## Screening cadmium vacancies by maximum shift of a host atom, defect formation energy and outward shift of the neighbours

Here we give the maximum shift of a host atom, defect formation energy and outward shift of the neighbours for 9 cadmium vacancies. These are calculated values, obtained with PBE in VASP 6.6.1.

```
crystal     crystal structure                                       defect  max. shift of a host atom (Å)  defect formation energy (eV)  mean outward shift of neighbours (Å)
NaCd3                   Fm-3m  Cd vacancy (next to 8 Cd), cell of 31 atoms                           0.18                           0.9                                 −0.18
Cd8TeSe7                   Cm   Cd vacancy (site 7 of 8), cell of 31 atoms                           0.22                           3.2                                 −0.13
Cd6TeSe2S3               P3m1   Cd vacancy (site 1 of 6), cell of 35 atoms                           0.27                           3.6                                 −0.02
MgZnCdO3                   Cm   Cd vacancy (site 2 of 2), cell of 35 atoms                           0.22                           4.6                                  0.07
Zn3CdO4                  P3m1                 Cd vacancy, cell of 31 atoms                           0.22                           4.2                                  0.07
MgCd2O3                 P-3m1                 Cd vacancy, cell of 23 atoms                           0.14                           3.9                                  0.12
CdFeO2                   R-3m                 Cd vacancy, cell of 27 atoms                           0.13                          −1.2                                  0.13
CdO                 rock salt                 Cd vacancy, cell of 31 atoms                           0.18                           1.7                                  0.18
Ta2Cd2O7                Fd-3m                 Cd vacancy, cell of 43 atoms                           0.41                           5.0                                  0.41
```

The maximum shift of a host atom ranges from 0.13 Å for the Cd vacancy in CdFeO2 to 0.41 Å for the Cd vacancy in Ta2Cd2O7. On the whole, the higher the defect formation energy, the larger the maximum shift of a host atom. The trend has exceptions. The Cd vacancy in MgZnCdO3 has a higher defect formation energy than the Cd vacancy in Cd6TeSe2S3 (4.6 eV against 3.6 eV), yet its maximum shift of a host atom, 0.22 Å, is smaller than that of the Cd vacancy in Cd6TeSe2S3, 0.27 Å.

The defects are neutral, and their energies are for atoms exchanged with the pure elements.